Calculated elastic constant C12, elastic constant C11 and mean nearest-neighbour distance of crystals of space group P4/mmm

Calculations with rigid-ion Morse, run in LAMMPS, supplied the elastic constant C12, elastic constant C11 and mean nearest-neighbour distance of the 10 crystals of space group P4/mmm collected in the table below.

```
crystal     C12 (GPa)  C11 (GPa)  mean nearest-neighbour distance (Å)
Ba3ZrSn2O9      91.28        307                                2.238
Mg3ZnO4         94.86        314                                2.099
Ba2ZrGeO6      102.07        317                                2.140
CaTi2ZnO6      116.44        284                                2.073
Sr2ZrTiO6      117.40        309                                2.147
BaSrTi2O6      130.97        239                                2.143
Ba2CaTi3O9     135.47        240                                2.122
SrCaGe2O6      160.09        307                                2.041
BaSrGe2O6      162.36        265                                2.083
SrTiAl2O6      224.13        207                                2.003
```

There is a general trend linking the two properties. Crystals whose elastic constant C12 is higher mostly have an elastic constant C11 that is lower. Ba2ZrGeO6 and Ba3ZrSn2O9 go against the tendency: Ba2ZrGeO6 has the higher elastic constant C12 of the two (102.07 GPa against 91.28 GPa), while its elastic constant C11 is higher (317 GPa against 307 GPa). Of all the crystals listed, Ba2ZrGeO6 has the highest elastic constant C11, namely 317 GPa, and SrTiAl2O6 the lowest, namely 207 GPa. Taken as a group, the 5 crystals that contain titanium reach an average elastic constant C11 of 256 GPa, whereas the rest average 302 GPa.